Calculated maximum atomic spin moment and gap between filled and empty levels for point defects in crystals that contain aluminium

This data set contains 10 point defects in crystals that contain aluminium. For each, VASP with PBE+D3(BJ) provides the calculated maximum atomic spin moment and gap between filled and empty levels. The crystal structures come from an earlier relaxation with PBEsol.

| crystal | crystal structure | defect | max. spin moment of an atom (μB) | gap between filled and empty levels (eV) |
|---|---|---|---|---|
| AlGaO3 | Cc | N-doped, cell of 40 atoms | 0.55 | 1.026 |
| GaAlN2 | Pmc2_1 | H interstitial, cell of 33 atoms | 0.28 | 0.801 |
| NaAlH2CO5 | Imma | P-doped, cell of 40 atoms | 0.34 | 0.680 |
| Al4SnO8 | C2/m | N-doped, cell of 39 atoms | 0.43 | 0.576 |
| AlN | wurtzite | Al vacancy, +2.4% biaxial strain in the (0001) plane, cell of 47 atoms | 0.42 | 0.510 |
| Al2O3 | C2/m | Al vacancy (6-fold site), cell of 29 atoms | 0.44 | 0.000 |
| AlB2N3 | I-4m2 | Cd-doped, cell of 30 atoms | 0.11 | 0.000 |
| AlGa2InO6 | R3 | Ga vacancy (site 1 of 2), cell of 39 atoms | 0.38 | 0.000 |
| AlInO3 | P6_3/mmc | Al vacancy, cell of 29 atoms | 0.46 | 0.000 |
| Cs2AlAgCl6 | Fm-3m | Cs vacancy, cell of 39 atoms | 0.11 | 0.000 |

The 3 crystals that contain gallium have a mean gap between filled and empty levels of 0.609 eV. The others average 0.252 eV. Knowing the maximum atomic spin moment of a crystal here tells little about its gap between filled and empty levels.